Computed volume per atom, density and Fermi velocity for crystals of two elements

This table holds volume per atom, density and Fermi velocity for 12 crystals of two elements, all calculated in GPAW at the PBEsol+D3(BJ) level.

| crystal | structure | volume per atom (Å³) | density (g/cm³) | mean Fermi velocity (×10⁵ m/s) |
|---|---|---|---|---|
| Al2Au | antifluorite | 17.594 | 7.894 | 11.00 |
| SrGa2 | P6/mmm | 24.239 | 5.185 | 5.28 |
| AuSn | NiAs type | 21.738 | 12.057 | 11.59 |
| SrHg | CsCl type | 28.624 | 8.360 | 6.63 |
| LaS | rock salt | 23.700 | 5.989 | 7.44 |
| CuCl2 | fluorite | 17.841 | 4.171 | 1.98 |
| MgAu2 | I4/mmm | 16.603 | 13.944 | 11.32 |
| LiGa | Fd-3m | 14.049 | 4.531 | 4.97 |
| RbN2 | I4/mmm | 19.975 | 3.145 | 3.62 |
| GeC | WC type | 10.694 | 6.571 | 10.12 |
| LiCd | Fd-3m | 16.835 | 5.886 | 10.77 |
| GaSe | P6_3/mmc | 23.231 | 5.314 | 6.80 |

The highest Fermi velocity in the table belongs to AuSn (11.59 ×10⁵ m/s), the lowest to CuCl2 (1.98 ×10⁵ m/s). Crystals with a higher density mostly have a higher Fermi velocity as well. SrHg and LiCd break the pattern. Density: 8.360 g/cm³ for SrHg, 5.886 g/cm³ for LiCd. Fermi velocity: 6.63 ×10⁵ m/s for SrHg, 10.77 ×10⁵ m/s for LiCd, so the Fermi velocity of SrHg is lower.